Calculated densities of states near the Fermi level across crystals of space group R3m

Calculations with PBE in GPAW supply the densities of states near the Fermi level of 6 crystals of space group R3m, which the following table sets side by side. All calculations start from crystal structures that PBE+D3(BJ) has already relaxed. Unlike the other columns, the mean atomic mass needs no calculation beyond the formula itself. Such calculations cannot tell whether all of these crystals can be made. A few of them exist only on paper.

```
crystal    DOS within 0.2 eV of the Fermi level (states/eV per atom)  mean atomic mass (u)
MgMnPCl                                                         0.61                    36
MgCuPCl                                                         0.26                    39
CaNiPI                                                          0.81                    64
ReSeS                                                           0.69                    99
GaSbTe2Se                                                       0.18                   105
ReTeS                                                           0.75                   115
```

The density of states near the Fermi level ranges from 0.18 states/eV per atom for GaSbTe2Se up to 0.81 states/eV per atom for CaNiPI. Knowing the density of states near the Fermi level of a crystal here tells us little about its mean atomic mass.